Computed substitution energy and distance to the site's neighbours of selected vanadium-doped crystals

This table collects calculated substitution energy and distance to the site's neighbours for 10 vanadium-doped crystals. The calculations were carried out in VASP 6.6.1 with PBE.

| crystal | crystal structure | defect | substitution energy (eV) | mean distance to neighbours (Å) |
|---|---|---|---|---|
| Li2HfWO6 | R3 | V-doped, cell of 40 atoms | 3.77 | 2.0034 |
| NaCrSe2 | R-3m | V-doped, cell of 28 atoms | -0.08 | 2.5940 |
| TiTaAl6 | Cmmm | V-doped, cell of 32 atoms | 0.21 | 2.7963 |
| WGeO5 | Pmma | V-doped, cell of 28 atoms | 0.30 | 2.1259 |
| Ta2NbC2 | R-3m | V-doped, cell of 35 atoms | 0.40 | 2.0734 |
| HgTe | P3_121 | V-doped, cell of 24 atoms | 0.43 | 2.7776 |
| SiC | P6_3mc | V-doped, cell of 48 atoms | 2.22 | 1.9653 |
| Zr2SeO3 | Pmm2 | V-doped, cell of 24 atoms | 3.53 | 2.0481 |
| TaNbWP3 | P3m1 | V-doped, cell of 24 atoms | 0.30 | 2.4705 |
| TiCoNiSi3 | R3m | V-doped, −1% biaxial strain in the (0001) plane, cell of 24 atoms | 0.28 | 2.5729 |

The substitution energy ranges from -0.08 eV for V-doped NaCrSe2 up to 3.77 eV for V-doped Li2HfWO6. In most cases a larger distance to the site's neighbours goes with a lower substitution energy. V-doped HgTe goes against this. Its distance to the site's neighbours is larger than that of V-doped WGeO5 (2.7776 Å against 2.1259 Å), yet its substitution energy is higher (0.43 eV against 0.30 eV).